**Calculated band gaps of crystals of three elements**

The table lists the band gaps of 13 crystals of three elements, calculated with Hartree-Fock in VASP 6.6.1. The geometries come from an earlier relaxation with r2SCAN. The mean atomic mass given for each crystal follows from its formula alone.

| crystal | structure | band gap (eV) | mean atomic mass (u) |
|---|---|---|---|
| CuAsN2 | I-42d | 10.0 | 41.6 |
| ZnBeTe2 | P3m1 | 8.2 | 82.4 |
| CdGeAs2 | I-42d | 6.3 | 83.7 |
| Zn2CdO3 | Imm2 | 10.0 | 48.5 |
| MgZn3O4 | R-3m | 12.7 | 35.6 |
| ZrHfO4 | P-4m2 | 14.9 | 55.6 |
| NaAlO2 | P4_12_12 | 13.8 | 20.5 |
| InCuSe2 | I-42d | 7.2 | 84.1 |
| LiAlO2 | P4_12_12 | 15.2 | 16.5 |
| Zn2CdSe3 | Imm2 | 8.3 | 80.0 |
| Ca2SO | Pmma | 8.2 | 32.1 |
| Zn3CdO4 | R-3m | 10.7 | 46.6 |
| W3MoO12 | I4mm | 9.1 | 52.5 |

In terms of band gap, LiAlO2 comes top with 15.2 eV and CdGeAs2 bottom with 6.3 eV. Where the band gap is larger, the mean atomic mass is usually lower, although the relation is not strict. ZrHfO4 and Ca2SO run against this trend. The band gap of ZrHfO4 is larger (14.9 eV versus 8.2 eV), while its mean atomic mass is higher (55.6 u versus 32.1 u).